Effective hole masses for a set of crystals that contain aluminium

Below are 7 crystals that contain aluminium. Their effective hole masses were calculated using r2SCAN as implemented in VASP 6.6.1. Relaxation of the structures had been done with PBE ahead of these runs. The mean atomic mass follows from the formula alone and needs no calculation.

```
crystal      structure  mean atomic mass (u)  hole mass (mₑ)
Sc5AlN6           P31m                 27.98           0.390
AlB5P6              Cm                 22.24           0.382
Al12SbAs8P3         Cm                 47.41           0.291
Al10GaBN12          P1                 21.60           0.714
Al2AsP            P3m1                 39.96           0.355
AlGa5Sb3P3          Cm                 69.48           0.124
ScAlN2            R-3m                 24.99           0.479
```

The effective hole mass ranges from 0.124 mₑ for AlGa5Sb3P3 to 0.714 mₑ for Al10GaBN12. In most cases a crystal with a higher mean atomic mass has a smaller effective hole mass.

Compare Sc5AlN6 and AlB5P6: 27.98 u against 22.24 u for the mean atomic mass, but 0.390 mₑ against 0.382 mₑ for the effective hole mass, so the effective hole mass of Sc5AlN6 is larger despite its higher mean atomic mass. Splitting the table, the 4 crystals that contain phosphorus give a mean effective hole mass of 0.288 mₑ, the remainder 0.528 mₑ.